### Heat capacity at 300 K and Debye temperature of crystals of space group Cmmm

This table lists the heat capacity at 300 K and Debye temperature of 6 crystals of space group Cmmm. We calculate all values with PET-OMAD-S in UPET.

```
crystal  isobaric heat capacity at 300 K (J/(K·mol of atoms))  elastic Debye temperature (K)
TaMo                                                    23.88                         275.99
TaW3                                                    24.04                         300.85
NbMo                                                    23.62                         327.32
VMo                                                     23.06                         370.72
Li5Mg3                                                  23.38                         394.35
Al4RuOs                                                 21.95                         512.68
```

The table's highest Debye temperature belongs to Al4RuOs (512.68 K), its lowest to TaMo (275.99 K). As a rule, though not without exceptions, the heat capacity at 300 K is lower where the Debye temperature is higher. The tendency does not hold for TaW3 and TaMo. Although TaW3 has a higher Debye temperature (300.85 K, against 275.99 K for TaMo), its heat capacity at 300 K of 24.04 J/(K·mol of atoms) is higher than the 23.88 J/(K·mol of atoms) of TaMo. The Debye temperature declines at each step of the series VMo 370.72 K, NbMo 327.32 K, TaMo 275.99 K, in which one element descends its group.